## Results for films that contain nitrogen: minimum direct gap and mean nearest-neighbour distance

For 15 films that contain nitrogen, the minimum direct gap and mean nearest-neighbour distance come from calculations with PBEsol in VASP. The table collects them.

| crystal | crystal structure | film | minimum direct gap (eV) | mean nearest-neighbour distance (Å) |
|---|---|---|---|---|
| LaCN2Cl(010) | P2_1/m | 8.0 Å | 3.364 | 1.7841 |
| Al2In2AsN3(010) | Cm | 7.0 Å | 0.932 | 1.9865 |
| ScAlN2(010) | Cm | 5.1 Å | 1.804 | 1.8958 |
| ScInN2(11-20) | P3m1 | 3.5 Å | 1.694 | 2.0194 |
| YScN2(110) | P4/mmm | 4.7 Å | 0.271 | 2.1770 |
| Y2ScAlN4(010) | C2/m | 4.9 Å | 0.588 | 2.0805 |
| YSc2AlN4(010) | Cm | 7.9 Å | 0.536 | 2.0461 |
| ScAlInN3(11-20) | P3m1 | 6.2 Å | 0.320 | 2.0129 |
| BN(11-20) | wurtzite | 7.6 Å | 4.147 | 1.4948 |
| Sc5AlN6(10-10) | P31m | 5.4 Å | 0.975 | 2.0123 |
| YSc3InN5(010) | Imm2 | 6.9 Å | 0.764 | 2.2266 |
| NaSnN(11-20) | P6_3mc | 8.3 Å | 0.608 | 2.1878 |
| GaAlN2(010) | Pmc2_1 | 5.4 Å | 2.533 | 1.8320 |
| GaN(001) | rock salt | 8.4 Å | 1.945 | 2.0874 |
| AlBN2(11-20) | R3m | 4.3 Å | 0.987 | 1.5738 |

As a tendency, the minimum direct gap is smaller in crystals whose mean nearest-neighbour distance is larger. An exception to the trend: GaN(001) has a larger mean nearest-neighbour distance than Al2In2AsN3(010) (2.0874 Å against 1.9865 Å), but a larger minimum direct gap (1.945 eV against 0.932 eV). The mean nearest-neighbour distance is largest for YSc3InN5(010) (2.2266 Å) and smallest for BN(11-20) (1.4948 Å).